## A data brief on crystals that contain zinc: band gap and effective hole mass

The table below gives the band gap and effective hole mass of 12 crystals that contain zinc, calculated with PBE+D3(BJ) in GPAW. All geometries had been relaxed with PBEsol prior to the calculations reported here. The mean atomic mass in the table follows from the chemical formula alone.

| crystal | structure | band gap (eV) | mean atomic mass (u) | hole mass (mₑ) |
|---|---|---|---|---|
| ZnCO3 | R-3c | 3.729 | 25.1 | 1.688 |
| ZnCdC2O6 | R-3 | 3.369 | 29.8 | 1.720 |
| MgZnGe2O6 | R3 | 3.023 | 33.1 | 2.220 |
| Zn3Sb2S2Cl8 | C2/m | 2.568 | 52.5 | 1.473 |
| MgZnGeSnO6 | R3 | 2.438 | 37.7 | 2.271 |
| MgZnSn2O6 | R3 | 2.038 | 42.3 | 2.043 |
| Zn2GaCuS4 | I-42m | 1.351 | 49.0 | 0.440 |
| MgZnCd2Te4 | Cm | 1.128 | 103.1 | 0.260 |
| MgZn2CdSe4 | P3m1 | 1.029 | 72.9 | 0.335 |
| Li4Zn4As3P | P-43m | 1.012 | 45.4 | 0.157 |
| Zn6CdHgS8 | P3m1 | 0.913 | 60.1 | 0.480 |
| Zn2Cd2TeSe3 | P3m1 | 0.611 | 90.0 | 0.221 |

- Crystals with a larger band gap tend to have a larger effective hole mass as well.
- One exception is ZnCO3. Its band gap of 3.729 eV is larger than the 2.438 eV of MgZnGeSnO6, but its effective hole mass, 1.688 mₑ, is smaller than that of MgZnGeSnO6, 2.271 mₑ.
- The effective hole mass ranges from 0.157 mₑ for Li4Zn4As3P to 2.271 mₑ for MgZnGeSnO6.